The following table contains calculated elastic constant C44 and bulk modulus for 9 crystals of two elements. The calculations were done with LDA in SIESTA.

| crystal | structure | C44 (GPa) | bulk modulus (GPa) |
|---|---|---|---|
| RuO2 | rutile | 116.3 | 311 |
| TiZn2 | cubic Laves | 95.7 | 150 |
| MgSe | wurtzite | 14.2 | 51 |
| InAs | zinc blende | 37.1 | 61 |
| InTe | I4/mcm | 18.3 | 30 |
| Na3Bi | Fm-3m | 25.4 | 23 |
| PtPb2 | P-3m1 | 25.2 | 62 |
| Si7Sn | I-42m | 66.6 | 85 |
| AlIr | CsCl type | 144.1 | 263 |

The lowest bulk modulus in this set is that of Na3Bi (23 GPa), and the highest is that of RuO2 (311 GPa). There is a general tendency for the elastic constant C44 to be higher when the bulk modulus is higher. The tendency does not hold for MgSe and Na3Bi. The bulk modulus of MgSe is higher (51 GPa, against 23 GPa for Na3Bi). Its elastic constant C44 is lower (14.2 GPa, against 25.4 GPa).